Computed effective electron mass and mean nearest-neighbour distance of crystals that contain lithium

The table lists 8 crystals that contain lithium. For each one it gives the effective electron mass and mean nearest-neighbour distance. All values were calculated with PBE in the unnamed plane-wave code.

| crystal | structure | electron mass (mₑ) | mean nearest-neighbour distance (Å) |
|---|---|---|---|
| Li3PSe2S2 | Fmm2 | 0.6 | 2.27 |
| Li2TaSbO6 | R-3 | 0.6 | 1.98 |
| LiYZr2O6 | Amm2 | 0.6 | 2.01 |
| Li2TaNbS6 | R3 | 0.6 | 2.37 |
| Li8S3O | Pm-3m | 0.5 | 2.26 |
| Na4LiBr5 | I4/mmm | 0.3 | 2.90 |
| LiCuS | P6_3/mmc | 0.2 | 2.44 |
| LiCuS | P-42m | 0.1 | 2.42 |

Crystals with a larger effective electron mass mostly have a smaller mean nearest-neighbour distance. The rule is not strict, though. Not every crystal fits. Li2TaNbS6 has a larger effective electron mass than Li8S3O, 0.6 mₑ against 0.5 mₑ. Yet its mean nearest-neighbour distance is larger, 2.37 Å against 2.26 Å. The 3 crystals that contain oxygen have a mean effective electron mass of 0.6 mₑ. The others average 0.4 mₑ.